Below are the Debye temperature, density of states near the Fermi level and Young's modulus of 11 crystals of two elements. None of these numbers comes from experiment. They were all calculated in VASP at the PBEsol level.

| crystal | structure | elastic Debye temperature (K) | DOS within 0.2 eV of the Fermi level (states/eV per atom) | Young's modulus (GPa) |
|---|---|---|---|---|
| CuTe | zinc blende | 119.43 | 0.72 | 20 |
| Ni3O2 | R-3m | 270.60 | 0.87 | 57 |
| V2O3 | R-3m | 381.50 | 0.42 | 67 |
| Y2C | R-3m | 284.92 | 0.93 | 72 |
| CaGe2 | P6_3mc | 322.23 | 0.12 | 85 |
| CuAg | P3m1 | 277.67 | 0.29 | 110 |
| Zr3Tl | Pm-3n | 295.89 | 0.96 | 145 |
| Al3Ni5 | Cmmm | 515.24 | 0.47 | 217 |
| VH2 | fluorite | 817.96 | 0.46 | 251 |
| Ga2Mo3 | P4/mbm | 437.40 | 0.75 | 260 |
| SiC | NiAs type | 1076.32 | 0.11 | 434 |

In this set, SiC has the highest Young's modulus: 434 GPa. CuTe lies at the other end, with 20 GPa. A rough rule holds in this set. A higher Debye temperature tends to come with a higher Young's modulus. Treat it as a tendency only. Not every pair follows the trend. For V2O3 the Debye temperature is 381.50 K and the Young's modulus is 67 GPa. For CuAg they are 277.67 K and 110 GPa. So V2O3 has the higher Debye temperature, but its Young's modulus is lower.